### Calculated density of states near the Fermi level and density of crystals that contain gold

This table reports calculated density of states near the Fermi level and density for 13 crystals that contain gold. All values come from LDA calculations performed in VASP 6.6.1.

| crystal | structure | DOS within 0.2 eV of the Fermi level (states/eV per atom) | density (g/cm³) |
|---|---|---|---|
| Au2Cl3 | R-3c | 0.85 | 7.827 |
| AuPt | CsCl type | 0.69 | 20.646 |
| LiScAuSn | F-43m | 0.54 | 8.670 |
| LiCdAu2Pt4 | Pmmm | 0.50 | 17.509 |
| AgAuSn8 | C222 | 0.45 | 8.574 |
| Ag2AuSb3 | Amm2 | 0.44 | 9.885 |
| AuRhSn2 | P-3m1 | 0.42 | 11.225 |
| Mn2CoAuO4 | Pmmm | 0.41 | 8.764 |
| Tl3CoAu | P3m1 | 0.41 | 14.039 |
| Cu2AuSn | P-6m2 | 0.41 | 11.005 |
| MgAu3 | Cu3Au type | 0.32 | 15.454 |
| In2AgAu | Cmmm | 0.29 | 11.032 |
| BeAu | P2_13 | 0.23 | 13.805 |

Au2Cl3 shows the highest density of states near the Fermi level in the set, 0.85 states/eV per atom, while the lowest density of states near the Fermi level, 0.23 states/eV per atom, is found for BeAu. No clear relation between density and density of states near the Fermi level is apparent in this table.